Calculated density, density of states near the Fermi level and volume per atom of crystals of space group R-3m

Below, 10 crystals of space group R-3m are listed together with their density, density of states near the Fermi level and volume per atom, which were obtained from PBE calculations in CP2K 2026.2.

| crystal | density (g/cm³) | DOS within 0.2 eV of the Fermi level (states/eV per atom) | volume per atom (Å³) |
|---|---|---|---|
| Ti2SiN | 4.5 | 0.68 | 12.7 |
| Al4Ni2PtRu | 8.2 | 0.59 | 13.2 |
| Ni3Ag2P | 8.8 | 0.71 | 13.3 |
| PtRu3 | 14.5 | 1.06 | 14.3 |
| IrMo | 15.9 | 0.83 | 15.1 |
| TaW4 | 18.6 | 0.40 | 16.4 |
| Ta2Nb2WSi5 | 8.6 | 0.64 | 16.8 |
| Mn2TeS | 5.5 | 0.53 | 20.4 |
| YNb | 6.4 | 1.32 | 23.6 |
| Y4Te2Se | 5.6 | 0.91 | 29.1 |

The lowest density of states near the Fermi level was calculated for TaW4 and the highest for YNb, with values of 0.40 states/eV per atom and 1.32 states/eV per atom respectively. The volume per atom does not follow the density of states near the Fermi level in any clear way here.